### Calculated ionisation energy and electron affinity of films that contain fluorine

Here are the ionisation energy and electron affinity of 6 films that contain fluorine, as obtained from MS2 calculations with VASP. These runs start from structures that had already been relaxed with PBEsol.

| crystal | crystal structure | film | ionisation energy (eV) | electron affinity (eV) |
|---|---|---|---|---|
| Cu5Cl3F2(110) | – | 9 Å, F at the surface | 4.7 | 4.0 |
| SnF2(101) | P4_12_12 | 8.6 Å | 6.0 | 2.5 |
| Li3Ag2F5(001) | – | 10 Å, Ag at the surface | 4.7 | 4.6 |
| Li2MnO2F(010) | Cc | 4.4 Å | 3.8 | 3.6 |
| LiF(001) | – | 10 Å, Li at the surface | 7.9 | 0.6 |
| Na2Li3F5(001) | – | 10 Å, Na at the surface | 6.5 | 0.6 |

There is a tendency for the electron affinity to be smaller where the ionisation energy is higher. An exception to this is Li3Ag2F5(001) compared with Li2MnO2F(010). Its ionisation energy is higher (4.7 eV against 3.8 eV), and still its electron affinity (4.6 eV) is larger than that of Li2MnO2F(010) (3.6 eV).